**Gap between filled and empty levels, distance to the site's neighbours and maximum atomic spin moment for a set of chromium-doped crystals**

Each row is one of 15 chromium-doped crystals. The columns give the gap between filled and empty levels, distance to the site's neighbours and maximum atomic spin moment. These are calculated values, obtained with r2SCAN+rVV10 in the unnamed plane-wave code.

| crystal | crystal structure | defect | gap between filled and empty levels (eV) | mean distance to neighbours (Å) | max. spin moment of an atom (μB) |
|---|---|---|---|---|---|
| Cs2SnCl6 | Fm-3m | Cr-doped, cell of 36 atoms | 0.0 | 2.304 | 2.094 |
| ZnTe | wurtzite | Cr-doped, cell of 36 atoms | 0.0 | 2.691 | 3.813 |
| SiC | P6_3mc | Cr-doped, cell of 48 atoms | 1.4 | 1.945 | 1.823 |
| MnGa2Se4 | I-4 | Cr-doped, cell of 35 atoms | 0.6 | 2.506 | 4.422 |
| PbSe | rock salt | Cr-doped, cell of 54 atoms | 0.0 | 2.782 | 3.805 |
| SiO2 | P4_2/mnm | Cr-doped, cell of 48 atoms | 0.6 | 1.865 | 1.775 |
| Ta2O5 | Cmmm | Cr-doped, cell of 28 atoms | 1.2 | 1.878 | 0.944 |
| Cu2ZnSnS4 | I-42m | Cr-doped, cell of 40 atoms | 0.2 | 2.368 | 3.411 |
| MgO | rock salt | Cr-doped, cell of 54 atoms | 1.1 | 2.146 | 3.312 |
| ZnS | P6_3mc | Cr-doped, cell of 32 atoms | 0.0 | 2.371 | 3.456 |
| InGaZnO4 | R3m | Cr-doped, cell of 28 atoms | 1.5 | 2.040 | 2.643 |
| GaCuSe2 | I-42d | Cr-doped, cell of 32 atoms | 0.0 | 2.515 | 3.946 |
| Si | diamond | Cr-doped, cell of 54 atoms | 0.3 | 2.405 | 2.589 |
| InSe | R3m | Cr-doped, cell of 28 atoms | 0.0 | 2.848 | 4.122 |
| MnSnO3 | R-3 | Cr-doped, cell of 40 atoms | 0.0 | 2.002 | 4.142 |

- Among these crystals, the distance to the site's neighbours of Cr-doped InSe is largest, at 2.848 Å. The distance to the site's neighbours of Cr-doped SiO2 is smallest, at 1.865 Å.
- In most cases, the distance to the site's neighbours is larger where the maximum atomic spin moment is larger. This is a tendency, not a rule.
- The trend does not hold for Cr-doped MnSnO3 and Cr-doped Si. Maximum atomic spin moment: 4.142 μB for Cr-doped MnSnO3, 2.589 μB for Cr-doped Si. Distance to the site's neighbours: 2.002 Å for Cr-doped MnSnO3, 2.405 Å for Cr-doped Si. So Cr-doped MnSnO3 has the larger maximum atomic spin moment, but its distance to the site's neighbours is smaller.
- Cr-doped InSe and Cr-doped MnSnO3 are close in maximum atomic spin moment, with 4.122 μB and 4.142 μB. Still, their values of distance to the site's neighbours are far apart, 2.848 Å and 2.002 Å.
- Mean distance to the site's neighbours: 1.986 Å for the 5 crystals that contain oxygen, 2.474 Å for the others.